The electron affinity, band gap and ionisation energy given here for 11 films that contain lithium were obtained by calculation, using HSE06@PBE as implemented in GPAW. The geometries were not relaxed with the method used for the values here, but with r2SCAN.

\begin{tabular}{lrrrrr}
\hline
crystal & crystal structure & film & electron affinity (eV) & band gap (eV) & ionisation energy (eV) \\
\hline
Li3AlGa2Se3S3(010) & Cm & 16.5 Å & 4.019 & 1.999 & 6.0 \\
LiInSe2(010) & Pna2\_1 & 4.2 Å & 3.606 & 3.197 & 6.8 \\
NaLiSiH6(110) & F-43m & 5.0 Å & 2.409 & 3.231 & 5.6 \\
Li3Al2GaO6(010) & C2/m & 8.5 Å & 2.219 & 5.121 & 7.3 \\
Li2Se(110) & antifluorite & 4.3 Å & 1.834 & 3.984 & 5.8 \\
LiBr(001) & rock salt & 16.5 Å & 1.400 & 5.989 & 7.4 \\
Li4HN(110) & I4\_1/a & 8.5 Å & 1.379 & 2.884 & 4.3 \\
LiCl(110) & rock salt & 14.3 Å & 1.307 & 6.404 & 7.7 \\
Li2O(111) & antifluorite & 5.3 Å & 0.964 & 4.182 & 5.1 \\
LiF(110) & rock salt & 7.2 Å & 0.903 & 8.006 & 8.9 \\
LiBO2(010) & P2\_1/c & 8.7 Å & 0.882 & 6.888 & 7.8 \\
\hline
\end{tabular}

There is a tendency, with some exceptions, for the ionisation energy to be higher in crystals where the band gap is larger. Compare Li2O(111) with Li3AlGa2Se3S3(010). Although Li2O(111) has the larger band gap (4.182 eV, against 1.999 eV for Li3AlGa2Se3S3(010)), its ionisation energy of 5.1 eV is lower than the 6.0 eV of Li3AlGa2Se3S3(010). Li2Se(110) and LiInSe2(010) also go against the tendency. Of the two, Li2Se(110) has the larger band gap (3.984 eV versus 3.197 eV), and still its ionisation energy is lower, with 5.8 eV for Li2Se(110) against 6.8 eV for LiInSe2(010). Among the crystals, 3 contain selenium. Their mean band gap is 3.060 eV, compared with 5.338 eV for the others. LiF(110) has the largest band gap in this set, 8.006 eV, while Li3AlGa2Se3S3(010) has the smallest, 1.999 eV.